# Point defects in crystals that contain magnesium: outward shift of the neighbours and density of states near the Fermi level

Using the unnamed code with PBEsol, the outward shift of the neighbours and density of states near the Fermi level were calculated for 15 point defects in crystals that contain magnesium. The table below shows what came out.

| crystal | crystal structure | defect | mean outward shift of neighbours (Å) | DOS within 0.4 eV of the Fermi level (states/eV per atom) |
|---|---|---|---|---|
| La6MgAl | P4/mmm | Mg vacancy, cell of 31 atoms | -0.02 | 1.340 |
| MgSc | CsCl type | Mg vacancy, cell of 31 atoms | -0.08 | 1.181 |
| YMgAg | P-62m | Mg vacancy (9-fold site), cell of 26 atoms | -0.25 | 0.906 |
| CaMg2 | P6_3/mmc | Ca vacancy, cell of 35 atoms | 0.01 | 0.671 |
| LaMg7 | P4/mmm | Mg vacancy (site 2 of 4), +2% biaxial strain in the (001) plane, cell of 63 atoms | 0.00 | 0.568 |
| Mg14GaMo | Amm2 | Mg vacancy (site 4 of 7), cell of 31 atoms | -0.02 | 0.550 |
| Ba4Mg2In2Si3Ge | Fmm2 | In vacancy, cell of 23 atoms | 0.01 | 0.509 |
| La2MgZn3Al4 | P-4m2 | Al vacancy (site 3 of 3), cell of 29 atoms | -0.20 | 0.442 |
| Li4MgHg2Ge | R3m | Li-on-Hg antisite (14-fold site), cell of 32 atoms | 0.00 | 0.261 |
| Mg2BiO4 | spinel | Bi-on-Mg antisite, cell of 28 atoms | 0.00 | 0.215 |
| MgHf3N4 | Pm-3m | N vacancy (next to 6 Hf), cell of 31 atoms | 0.05 | 0.178 |
| MgAl3B8 | Pmmm | B vacancy (site 3 of 3), cell of 47 atoms | 0.09 | 0.162 |
| Mg4CdTe4Se | R-3m | Te vacancy (next to 3 Cd and 3 Mg), cell of 29 atoms | 0.11 | 0.141 |
| LiMg6MnO8 | P4/mmm | O vacancy (next to 2 Li and 4 Mg), cell of 31 atoms | 0.12 | 0.103 |
| Mg6ZnCrO8 | P4/mmm | Mg vacancy (site 2 of 3), cell of 31 atoms | 0.12 | 0.047 |

Among these crystals, the density of states near the Fermi level is highest for the Mg vacancy in La6MgAl, where it reaches 1.340 states/eV per atom. It is lowest for the Mg vacancy in Mg6ZnCrO8, at 0.047 states/eV per atom. There is a tendency in the table: where the outward shift of the neighbours is larger, the density of states near the Fermi level is usually lower. It is a tendency, not a strict law, so some crystals may not follow it. We can see an exception when we compare the Ca vacancy in CaMg2 with the Al vacancy in La2MgZn3Al4. The Ca vacancy in CaMg2 has the larger outward shift of the neighbours (0.01 Å against -0.20 Å), and yet its density of states near the Fermi level of 0.671 states/eV per atom is higher than the 0.442 states/eV per atom of the Al vacancy in La2MgZn3Al4.